For 13 films with (010) faces, the density of states near the Fermi level and mean nearest-neighbour distance were calculated with r2SCAN, using VASP 6.6.1, and are collected in the table that follows.

```
crystal         crystal structure    film  DOS within 0.2 eV of the Fermi level (states/eV per atom)  mean nearest-neighbour distance (Å)
VWSi4(010)                   Cmmm   3.9 Å                                                       1.08                                 2.46
WMo2(010)                    Fmmm   6.7 Å                                                       0.84                                 2.67
WMo2C3(010)                    Cm   4.3 Å                                                       0.63                                 2.07
W5Mo(010)                    Cmmm   8.9 Å                                                       0.62                                 2.68
GaNiIrBi(010)              Pmn2_1  10.5 Å                                                       0.60                                 2.49
TiIrSi2(010)               Pmc2_1  13.9 Å                                                       0.56                                 2.40
MoSiGe(010)                  Fdd2   6.6 Å                                                       0.52                                 2.52
Ta2MoCN2(010)                Amm2   9.1 Å                                                       0.51                                 2.03
ZrHf3N4(010)                 C2/m   8.0 Å                                                       0.50                                 2.16
Ta2WMoSi8(010)               Cmm2  12.0 Å                                                       0.40                                 2.54
W3MoSi8(010)                 Cmmm  11.7 Å                                                       0.32                                 2.54
Na6ZnGe2(010)                C2/m   5.2 Å                                                       0.24                                 2.69
MoP2(010)                  Cmc2_1  16.7 Å                                                       0.21                                 2.26
```

No consistent connection between the mean nearest-neighbour distance and the density of states near the Fermi level can be discerned in these data.